For 17 crystals of two elements, I give the maximum zone-centre phonon frequency without LO shift and shear modulus below. These are calculated values, obtained with MACE-MPA-0 as implemented in MACE. Unlike the other columns, the mean atomic mass follows from the formula alone.

```
crystal,structure,mean atomic mass (u),"max. phonon at Γ, no LO shift (cm⁻¹)",shear modulus (GPa)
Co7Cu,C2/m,59.5,243.51,94.3
NbZn3,Cu3Au type,72.3,236.97,88.2
V7Fe,I4/mmm,51.6,289.22,65.4
Co2Cu3,Immm,61.7,230.52,63.9
V4Pd5,I4/mmm,81.8,231.02,59.8
PdMo3,Cu3Au type,98.6,201.32,55.8
Co3Ag,I4/mmm,71.2,224.13,55.6
Cu5W,R-3c,83.6,222.08,52.4
SiGe,I-4m2,50.4,412.07,45.4
V6Mo,R-3,57.4,248.23,37.6
Ti3Al,Fm-3m,42.6,324.79,35.1
InP,zinc blende,72.9,281.95,28.5
AlSb,zinc blende,74.4,275.30,25.0
LuAl5,P6/mmm,51.6,380.88,24.3
TiNb3,P2/m,81.6,169.91,16.5
LiAl7,P-6m2,24.5,337.06,16.4
GeTe,R3m,100.1,140.34,14.9
```

On the whole, a higher maximum zone-centre phonon frequency without LO shift mostly comes with a lower mean atomic mass here. Compare AlSb with Co2Cu3: AlSb has the higher maximum zone-centre phonon frequency without LO shift (275.30 cm⁻¹ versus 230.52 cm⁻¹), but a mean atomic mass (74.4 u) that is higher than that of Co2Cu3 (61.7 u). Likewise, InP and Co7Cu do not follow the pattern. The higher maximum zone-centre phonon frequency without LO shift belongs to InP (281.95 cm⁻¹ vs. 243.51 cm⁻¹ for Co7Cu), while the mean atomic mass of InP, 72.9 u, is higher than that of Co7Cu, 59.5 u. For the 4 entries that contain aluminium, the mean maximum zone-centre phonon frequency without LO shift comes to 329.51 cm⁻¹. For the others it is 240.87 cm⁻¹. SiGe has the highest maximum zone-centre phonon frequency without LO shift here (412.07 cm⁻¹), while GeTe has the lowest (140.34 cm⁻¹).